### The density of states near the Fermi level and distance to the site's neighbours of point defects in crystals that contain platinum

We calculated the density of states near the Fermi level and distance to the site's neighbours of 10 point defects in crystals that contain platinum with PBEsol, using the unnamed code, and collect the results here.

| crystal | crystal structure | defect | DOS within 0.4 eV of the Fermi level (states/eV per atom) | mean distance to neighbours (Å) |
|---|---|---|---|---|
| Al3Pt2 | P-3m1 | Sn-doped, cell of 45 atoms | 0.18 | 2.88 |
| Pt | fcc | Sb-doped, cell of 27 atoms | 1.34 | 2.78 |
| ThLaPt4Si4 | Cmmm | As-doped, cell of 30 atoms | 0.42 | 2.77 |
| Pt3Rh | Cu3Au type | 3.7% Pd | 1.58 | 2.74 |
| Pt5Rh3 | I4/mmm | 20% Zn | 1.06 | 2.72 |
| Ti3PtSi4 | Pm | Ta-doped, cell of 32 atoms | 0.61 | 2.64 |
| BaPtSi3 | I4mm | Ag-doped, cell of 25 atoms | 0.32 | 2.59 |
| CoPtSiGe | Pmc2_1 | Fe-doped, cell of 32 atoms | 0.33 | 2.54 |
| Co13Pt3 | P-6m2 | Fe-doped, cell of 48 atoms | 1.03 | 2.51 |
| CoPtO2 | R-3m | P-doped, cell of 28 atoms | 0.58 | 2.05 |

In this table, Sn-doped Al3Pt2 has the largest distance to the site's neighbours, at 2.88 Å, and P-doped CoPtO2 the smallest, at 2.05 Å. We see no clear trend linking the density of states near the Fermi level to the distance to the site's neighbours in this set. Taking only the 3 crystals that contain cobalt, the mean distance to the site's neighbours is 2.37 Å. The remaining crystals average 2.73 Å.